Crystals of three elements: calculated net spin moment per atom, band gap on the k-point mesh and volume per atom

We calculated the net spin moment per atom, band gap on the k-point mesh and volume per atom of 10 crystals of three elements with PBE+U, using VASP 6.6.1, and the results are collected in the table. A gap below 0.1 eV counts as zero. The mean atomic mass is not a calculated result. It follows directly from the formula.

```
crystal   structure  net moment per atom (μB)  mean atomic mass (u)  gap on the k-point mesh (eV)  volume per atom (Å³)
Mg2CoF6       P-31c                       0.3                  24.6                           3.6                  11.3
V3SiO8         I222                       0.2                  25.7                           1.0                   9.4
Co2SO5           C2                       0.0                  28.7                           2.3                  12.9
Cr2Ge2O7       C2/m                       0.0                  32.8                           2.9                  11.9
V3Cu3O8        R-3m                       0.1                  33.7                           0.0                  10.9
MnNi5O8       F-43m                       0.9                  34.0                           0.0                  10.3
SrNi4O7        C2/c                       0.0                  36.2                           1.4                  14.3
CdCoO2         Pbam                       0.0                  50.8                           0.4                  13.2
EuAl3In        Imma                       0.0                  69.5                           0.0                  22.3
EuIr4B4      P4_2/n                       0.8                 107.1                           0.0                  13.2
```

Averaged over the 3 crystals that contain cobalt, the band gap on the k-point mesh comes to 2.1 eV. For the remaining crystals the mean is 0.8 eV. If we compare the mean atomic mass with the band gap on the k-point mesh, the one generally rises as the other falls, though not in every case. The tendency does not always hold. For CdCoO2 the mean atomic mass is 50.8 u, for V3Cu3O8 it is 33.7 u. The band gap on the k-point mesh of CdCoO2 is 0.4 eV, which is larger than the 0.0 eV of V3Cu3O8.